## Calculated lattice parameter c, volume per atom and lattice parameter b of crystals of space group Pnma that contain palladium

Calculated with PBE in CP2K, the lattice parameter c, volume per atom and lattice parameter b of 6 crystals of space group Pnma that contain palladium are collected in the table below.

```
crystal,c (Å),volume per atom (Å³),b (Å)
PdSi,6.16,15.14,3.496
PdGe,6.35,16.84,3.595
CoPdAs,6.94,13.94,3.695
PdWSi,7.52,14.82,3.601
HfPdSi,7.60,16.27,3.887
ZnPd2,7.85,14.95,4.215
```

Taken over the whole table, a larger lattice parameter b is mostly found together with a larger lattice parameter c. With a lattice parameter c of 7.52 Å, PdWSi exceeds CoPdAs (6.94 Å) in this respect, yet the lattice parameter b of PdWSi, 3.601 Å, is smaller than that of CoPdAs, 3.695 Å. The lattice parameter c ranges from 6.16 Å for PdSi to 7.85 Å for ZnPd2.